Calculated formation energy and volume per atom for crystals that contain titanium

We used GPAW 26.7.0 with r2SCAN to calculate the formation energy and volume per atom of 13 crystals that contain titanium, and the table summarizes what came out.

| crystal | structure | formation energy (eV/atom) | volume per atom (Å³) |
|---|---|---|---|
| TiAlRhRu | P4mm | -0.99 | 14.012 |
| Ti2TaNbRu4 | P4/mmm | -0.57 | 15.150 |
| TiAlNi2 | Heusler | -0.64 | 12.512 |
| TiWC | P3m1 | -0.56 | 12.515 |
| Ti3TaSi2Ge2 | Pmmm | -0.40 | 15.545 |
| TiO2 | I4_1/amd | -3.30 | 11.467 |
| Ti2AlC | P6_3/mmc | -0.82 | 13.864 |
| ZrTi2CN2 | I4/mmm | -1.55 | 10.768 |
| ZrHfTi2Si4Ge4 | C222 | -0.44 | 16.056 |
| Ti3MoSi8 | Amm2 | -0.43 | 14.139 |
| Ti3Ag | Pm-3n | 0.01 | 16.736 |
| TiCu2W | P4mm | 0.18 | 13.968 |
| TiNbMo2Si4 | Pmm2 | -0.30 | 14.927 |

There is a general tendency for the volume per atom to be larger where the formation energy is higher. TiCu2W and ZrHfTi2Si4Ge4 run against this tendency. Although the formation energy of TiCu2W is higher, 0.18 eV/atom as against -0.44 eV/atom, its volume per atom (13.968 Å³) is smaller than that of ZrHfTi2Si4Ge4 (16.056 Å³). The largest volume per atom in the table belongs to Ti3Ag, at 16.736 Å³, while ZrTi2CN2 has the smallest, at 10.768 Å³.